For 6 crystals of three elements, the basal-plane thermal expansion coefficient at 300 K, minimum optical phonon frequency, transverse speed of sound and entropy at 298 K were calculated with PET-OMAD-S in UPET 0.3.1. The values are collected in the following table.

```
crystal,basal-plane thermal expansion coefficient at 300 K (×10⁻⁶/K),min. optical phonon at Γ (cm⁻¹),transverse speed of sound (km/s),entropy at 298 K (J/(K·mol of atoms))
GaAlAs2 (R3m),5.59,60.57,2.9,30.7
ScIn2N3 (P-3m1),11.12,109.29,3.7,21.8
AlIn2N3 (P-3m1),13.96,113.95,3.9,20.0
Ga2InN3 (P3m1),5.17,81.64,3.4,19.2
Sc2GaN3 (P-3m1),11.56,117.13,4.4,17.4
Sc3AlN4 (I4/mmm),15.21,103.22,6.2,15.7
```

Of all entries, Sc2GaN3 shows the highest minimum optical phonon frequency and GaAlAs2 the lowest, with values of 117.13 cm⁻¹ and 60.57 cm⁻¹. For most pairs of crystals, the one with the higher transverse speed of sound also has the higher minimum optical phonon frequency.

The trend does not hold for Sc3AlN4 and AlIn2N3. Although the transverse speed of sound of Sc3AlN4 is higher, at 6.2 km/s compared with 3.9 km/s, its minimum optical phonon frequency is lower: 103.22 cm⁻¹ against 113.95 cm⁻¹. Averaged over the 3 crystals that contain scandium, the minimum optical phonon frequency is 109.88 cm⁻¹. For the remaining crystals the mean is 85.39 cm⁻¹.